Notes on single layers that contain chlorine: effective hole mass and mean nearest-neighbour distance

The table lists 6 single layers that contain chlorine with their effective hole mass and mean nearest-neighbour distance. All values were calculated with LDA in SIESTA.

| crystal | hole mass (mₑ) | mean nearest-neighbour distance (Å) |
|---|---|---|
| PbClF | 0.85 | 2.6546 |
| ZnPbCl6 | 1.17 | 2.4536 |
| AgBiCl2O | 1.17 | 2.4088 |
| Zn3SiPb2Cl18 | 2.52 | 2.3826 |
| Zn3Si2PbCl18 | 1.83 | 2.3167 |
| ZnSiCl6 | 1.47 | 2.2522 |

At the top of the range lies PbClF, with a mean nearest-neighbour distance of 2.6546 Å. At the bottom lies ZnSiCl6, with 2.2522 Å. An inverse trend is visible. Crystals with a larger mean nearest-neighbour distance mostly show a smaller effective hole mass. Zn3SiPb2Cl18 is an exception. Its mean nearest-neighbour distance is larger than that of ZnSiCl6 (2.3826 Å against 2.2522 Å). Yet its effective hole mass, 2.52 mₑ, is larger than that of ZnSiCl6, 1.47 mₑ.